### Formation energy, density and volume per atom of crystals of space group P-43m that contain nitrogen

In this experiment 8 crystals of space group P-43m that contain nitrogen were calculated with PET-MAD-S 1.6 in UPET, and their formation energy, density and volume per atom are set out below.

| crystal | formation energy (eV/atom) | density (g/cm³) | volume per atom (Å³) |
|---|---|---|---|
| Al4P3N | -0.77 | 2.556 | 17.45 |
| Mg4ZrN4 | -0.95 | 3.434 | 13.14 |
| Ti3AlN4 | -1.53 | 4.037 | 11.65 |
| Y3AlN4 | -1.55 | 4.529 | 16.03 |
| In4P3N | -0.21 | 5.158 | 22.78 |
| InB3N4 | -0.30 | 5.242 | 8.05 |
| Cu4SnN4 | 0.70 | 6.763 | 11.70 |
| Au4NF | 0.37 | 12.174 | 18.66 |

No crystal in the table exceeds Au4NF in density (12.174 g/cm³), and none falls below Al4P3N (2.556 g/cm³). On the whole, the formation energy is higher where the density is higher. Y3AlN4 and Al4P3N do not fit the pattern. With 4.529 g/cm³, Y3AlN4 has a higher density than Al4P3N with 2.556 g/cm³, yet the formation energy of Y3AlN4 (-1.55 eV/atom) is lower than that of Al4P3N (-0.77 eV/atom).